This table holds calculated density of states near the Fermi level, mean nearest-neighbour distance and maximum zone-centre phonon frequency without LO shift for 12 crystals of space group P6_3mc. The method was PBEsol, run in the unnamed plane-wave code.

| crystal | DOS within 0.2 eV of the Fermi level (states/eV per atom) | mean nearest-neighbour distance (Å) | max. phonon at Γ, no LO shift (cm⁻¹) |
|---|---|---|---|
| ScCdGe | 0.451 | 2.7760 | 229 |
| ZrNiGe | 0.266 | 2.4861 | 263 |
| TaNiGe | 0.498 | 2.4583 | 273 |
| LaAuSi | 0.519 | 2.7405 | 288 |
| LiZnGe | 0.307 | 2.5751 | 322 |
| LiYGe | 0.183 | 2.6915 | 463 |
| LiScGe | 0.253 | 2.5948 | 505 |
| ZrTaAlC | 0.318 | 2.3704 | 637 |
| ZrTiMoC | 1.145 | 2.3239 | 664 |
| TiVWC | 1.073 | 2.2670 | 696 |
| TiAlWC | 0.417 | 2.2618 | 704 |
| WSiC2 | 0.359 | 1.9271 | 781 |

Crystals with a higher maximum zone-centre phonon frequency without LO shift mostly have a smaller mean nearest-neighbour distance. LiYGe and ZrNiGe break the tendency. With 463 cm⁻¹, the maximum zone-centre phonon frequency without LO shift of LiYGe is higher than the 263 cm⁻¹ of ZrNiGe. Its mean nearest-neighbour distance, 2.6915 Å, is larger than the 2.4861 Å of ZrNiGe.

The tendency fails for LiScGe and TaNiGe too. With 505 cm⁻¹ against 273 cm⁻¹, LiScGe has the higher maximum zone-centre phonon frequency without LO shift. Its mean nearest-neighbour distance, 2.5948 Å, is larger than the 2.4583 Å found for TaNiGe. For ScCdGe, the mean nearest-neighbour distance is 2.7760 Å. No other crystal here reaches that. At the other end stands WSiC2, with 1.9271 Å. Some of these crystals exist only on paper. Calculations of this kind do not show which can be made.